## Computed values: volume per atom, minimum optical phonon frequency, band gap and maximum zone-centre phonon frequency without LO shift of crystals of space group P4mm that contain oxygen

This table holds calculated volume per atom, minimum optical phonon frequency, band gap and maximum zone-centre phonon frequency without LO shift for 6 crystals of space group P4mm that contain oxygen. The method was PBEsol, run in VASP 6.6.1.

| crystal | volume per atom (Å³) | min. optical phonon at Γ (cm⁻¹) | band gap (eV) | max. phonon at Γ, no LO shift (cm⁻¹) |
|---|---|---|---|---|
| AlCuO2 | 10.450 | -327.0 | 0.000 | 830 |
| ScBiO3 | 14.247 | -112.8 | 1.272 | 606 |
| Ca2TiSnO6 | 12.496 | 21.2 | 2.050 | 798 |
| Mg2HfTiO6 | 12.821 | 58.1 | 2.672 | 827 |
| SrMgTi2O6 | 12.102 | 126.2 | 2.160 | 798 |
| CaTiO3 | 11.637 | 134.8 | 2.159 | 652 |

For Mg2HfTiO6, the band gap is 2.672 eV. No other crystal here reaches that. At the other end stands AlCuO2, with 0.000 eV. The band gap tends to follow the minimum optical phonon frequency. It is mostly larger where the minimum optical phonon frequency is higher. CaTiO3 is an exception. Its minimum optical phonon frequency is higher than that of Mg2HfTiO6, 134.8 cm⁻¹ against 58.1 cm⁻¹. Yet its band gap is smaller, 2.159 eV against 2.672 eV.

Read negative phonon frequencies in the table as imaginary. Where they occur, the structure is not stable in this form. Calculations of this kind do not show whether all these crystals can be made. Some exist only on paper.